Listed below are 9 nitrogen-doped crystals with their maximum atomic spin moment and gap between filled and empty levels, as calculated with HSE06 in VASP. The geometries used here came from an earlier relaxation with PBEsol.

\begin{tabular}{lrrrr}
\hline
crystal & crystal structure & defect & max. spin moment of an atom (μB) & gap between filled and empty levels (eV) \\
\hline
HfO2 & P4\_2/mnm & N-doped, cell of 24 atoms & 0.545 & 2.67 \\
La2TaNbO8 & C2 & N-doped, cell of 24 atoms & 0.539 & 2.25 \\
Ba2SiO4 & Pnma & N-doped, cell of 28 atoms & 0.547 & 2.19 \\
TiO2 & P4\_2/mnm & N-doped, −1.2\% biaxial strain in the (001) plane, cell of 24 atoms & 0.550 & 2.10 \\
LiO & P-62m & N-doped, cell of 36 atoms & 0.469 & 1.40 \\
Mg2ZnO3 & Immm & N-doped, cell of 30 atoms & 0.448 & 1.37 \\
ZrSiC2 & R3m & N-doped, +3.6\% biaxial strain in the (0001) plane, cell of 28 atoms & 0.069 & 0.00 \\
C & – & N-doped, sheet, cell of 32 atoms & 0.170 & 0.00 \\
WMoO6 & P4mm & N-doped, cell of 32 atoms & 0.533 & 0.00 \\
\hline
\end{tabular}

A larger gap between filled and empty levels mostly went together with a larger maximum atomic spin moment. Compared with N-doped TiO2, N-doped HfO2 had a larger gap between filled and empty levels, 2.67 eV against 2.10 eV, but a smaller maximum atomic spin moment, 0.545 μB against 0.550 μB, contrary to the tendency.